# Mean nearest-neighbour distance and Debye temperature of crystals that contain molybdenum

We calculated the mean nearest-neighbour distance and Debye temperature of 14 crystals that contain molybdenum with SevenNet-0 in SevenNet 0.13.0. The results are collected in the table below.

| crystal | structure | mean nearest-neighbour distance (Å) | elastic Debye temperature (K) |
|---|---|---|---|
| WMo | CsCl type | 2.75 | 143.7 |
| FeMo7 | Im-3m | 2.72 | 179.4 |
| TaW3Mo2 | Amm2 | 2.72 | 194.0 |
| TaW2Mo | P2/m | 2.74 | 219.2 |
| TaMo | CsCl type | 2.80 | 231.9 |
| NbMo2 | Fmmm | 2.71 | 240.6 |
| Nb5Pt2Mo | P-4m2 | 2.65 | 258.8 |
| VMoH | Cm | 1.84 | 300.2 |
| Co4RuMo3 | C2 | 2.40 | 327.1 |
| SrMoSnO6 | P312 | 2.04 | 331.3 |
| Mo2SiC | Pmn2_1 | 2.22 | 360.4 |
| TiTa2Nb2MoN6 | P-6 | 2.07 | 365.9 |
| W2MoSi6 | Immm | 2.61 | 375.7 |
| ZrHfMo2N4 | Pmm2 | 2.21 | 459.7 |

The highest Debye temperature in the table belongs to ZrHfMo2N4 (459.7 K), and the lowest to WMo (143.7 K). When the crystals are compared by Debye temperature, those with a higher Debye temperature mostly have a smaller mean nearest-neighbour distance. W2MoSi6 and VMoH do not follow this tendency. W2MoSi6 has the higher Debye temperature (375.7 K against 300.2 K), but its mean nearest-neighbour distance is larger (2.61 Å against 1.84 Å).

This type of calculation does not establish that all of these crystals can be made, and some of them have never existed outside calculations.